In the following table I have gathered the minimum direct gap and ionisation energy of 11 films that contain aluminium, which were obtained from LDA calculations carried out in VASP. All calculations were done on structures that had previously been relaxed with PBE.

```
crystal	crystal structure	film	minimum direct gap (eV)	ionisation energy (eV)
ScAlO3(11-20)	R3c	7.6 Å	3.6	6.95
AlGaO3(100)	C2/m	17.9 Å	3.1	7.43
AlN(10-10)	wurtzite	10.8 Å	2.7	5.94
AlBN2(11-20)	P3m1	8.6 Å	2.7	5.43
Al2CS(11-20)	P3m1	3.5 Å	2.1	5.49
GaAlAs2(11-20)	R3m	4.1 Å	1.8	5.64
InAlN2(010)	Pmc2_1	5.8 Å	1.3	5.48
GaAlSb2(11-20)	R3m	4.4 Å	1.3	5.19
Al2SeS(100)	Pmn2_1	5.6 Å	1.0	5.19
AlBAs2(110)	C2/m	3.5 Å	0.6	5.06
ScAlInN3(11-20)	P3m1	9.4 Å	0.4	4.86
```

The two ends of the range of ionisation energy are AlGaO3(100), with the highest ionisation energy of 7.43 eV, and ScAlInN3(11-20), with the lowest ionisation energy of 4.86 eV. There is a tendency in the table for a higher ionisation energy to go together with a larger minimum direct gap, even if not every crystal fits it. GaAlAs2(11-20) does not follow this trend, however: its ionisation energy is higher than that of AlBN2(11-20) (5.64 eV against 5.43 eV), yet its minimum direct gap, 1.8 eV, is smaller than the 2.7 eV of AlBN2(11-20). Although the ionisation energy of AlBN2(11-20) (5.43 eV) is almost equal to that of InAlN2(010) (5.48 eV), the two crystals differ clearly in minimum direct gap, with 2.7 eV and 1.3 eV.